## Point defects in crystals that contain carbon: distance to the site's neighbours and change in volume per atom

The distance to the site's neighbours and change in volume per atom of 11 point defects in crystals that contain carbon are shown below. They were computed with UPET at the PET-MAD-S 1.6 level.

```
crystal	crystal structure	defect	mean distance to neighbours (Å)	change in volume (%)
SiSn3C4	P-43m	P-doped, cell of 32 atoms	2.3917	2.80
Hf2SnC	P6_3/mmc	25% N	2.2547	-0.85
Ge3C2S2	P3	Cl-doped, cell of 28 atoms	2.6142	4.64
TiNbCN	R3m	7.69% Cl	2.4885	2.14
TaMoCN	R3m	Ge-doped, cell of 28 atoms	2.4954	4.66
HfTiCN	R3m	25% Zr	2.2564	0.38
WSiC2	P3m1	6.25% P	2.2572	3.51
Si2Ge2C	R3m	8.33% Ga	1.9802	0.16
NbSi2C3	R3	B-doped, cell of 24 atoms	2.0291	1.29
TaNb3C4	C2/m	6.25% H	2.3090	-0.46
Ti3AlC	Pm-3m	N-doped, cell of 35 atoms	2.0777	-0.47
```

Among these crystals, the change in volume per atom is largest for Ge-doped TaMoCN and smallest for Hf2SnC with 25% N. The values are 4.66 % and -0.85 %. Most crystals with a larger distance to the site's neighbours also show a larger change in volume per atom. Hf2SnC with 25% N goes against this tendency when set beside Si2Ge2C with 8.33% Ga. Its distance to the site's neighbours is larger (2.2547 Å against 1.9802 Å). Its change in volume per atom is smaller (-0.85 % against 0.16 %).